Computed change in volume per atom and distance to the site's neighbours of selected point defects in crystals that contain magnesium

This brief collects calculated values of change in volume per atom and distance to the site's neighbours for 11 point defects in crystals that contain magnesium. All calculations were done with PBEsol in the unnamed plane-wave code.

```
crystal	crystal structure	defect	change in volume (%)	mean distance to neighbours (Å)
Ba2MgGa7	P-4m2	25% La	-2.442	3.441
Mg3BiSb	P3m1	Li-doped, −0.8% biaxial strain in the (0001) plane, cell of 30 atoms	-0.304	3.100
Mg2Zn2SeS3	P3m1	Sb-doped, cell of 32 atoms	1.416	2.552
Mg2VO4	spinel	12.5% Cl	8.562	2.253
MgZn2O3	Pmm2	6.25% Ag	1.131	2.198
MgO2	Pa-3	Lu-doped, cell of 48 atoms	2.343	2.196
Mg3ZnO4	Pmmm	4.17% In	2.316	2.187
Mg2TaN3	C2/m	Zr-doped, cell of 36 atoms	1.191	2.179
Mg2TiGeO6	R3	Ga-doped, cell of 40 atoms	0.643	2.002
MgBi2O6	P4_2/mnm	Ti-doped, cell of 36 atoms	-2.018	1.980
La2MgGeO6	R-3	Ga-doped, cell of 70 atoms	0.428	1.964
```

The distance to the site's neighbours ranges from 1.964 Å for Ga-doped La2MgGeO6 to 3.441 Å for Ba2MgGa7 with 25% La. No clear trend links the distance to the site's neighbours to the change in volume per atom in the data shown. The 7 crystals that contain oxygen have a mean distance to the site's neighbours of 2.111 Å, while the others have a mean of 2.818 Å.